### Band gaps of crystals of space group I-42m from calculation

For 16 crystals of space group I-42m, the band gaps given in the table were obtained from WC calculations performed with SIESTA 5.4.2. Structural relaxation preceded these calculations and was done with PBEsol. Unlike the other columns, the mean atomic mass was obtained from the formula rather than from the calculations.

| crystal | mean atomic mass (u) | band gap (eV) |
|---|---|---|
| MgHfAl2O6 | 35.3 | 2.97 |
| SrAl2SnO6 | 35.6 | 0.89 |
| CaHfAl2O6 | 36.9 | 3.09 |
| BaCaTi2O6 | 36.9 | 1.99 |
| LaYAl2O6 | 37.8 | 3.62 |
| BaHfAl2O6 | 46.6 | 3.42 |
| SrTi2PbO6 | 48.7 | 1.85 |
| LaAl2BiO6 | 49.8 | 2.52 |
| BaSrZr2O6 | 50.3 | 3.46 |
| ZrZnCu2S4 | 51.5 | 1.12 |
| SrZr2PbO6 | 57.3 | 3.31 |
| SrRu2PbO6 | 59.3 | 0.00 |
| BaSrHf2O6 | 67.8 | 3.85 |
| SrHf2PbO6 | 74.8 | 3.41 |
| CdCu2SnSe4 | 84.3 | 0.00 |
| CdAg2SnSe4 | 95.3 | 0.00 |

- The series SrTi2PbO6 1.85 eV, SrZr2PbO6 3.31 eV, SrHf2PbO6 3.41 eV shows a band gap that increases with every step down the group of the changing element.
- Within this table, the band gap and the mean atomic mass show no clear relation to each other.
- Although BaSrZr2O6 and SrHf2PbO6 have nearly the same band gap (3.46 eV and 3.41 eV), their mean atomic masses differ clearly, at 50.3 u and 74.8 u.
- The 3 crystals that contain tin have a mean band gap of 0.30 eV, while the remaining ones average 2.66 eV.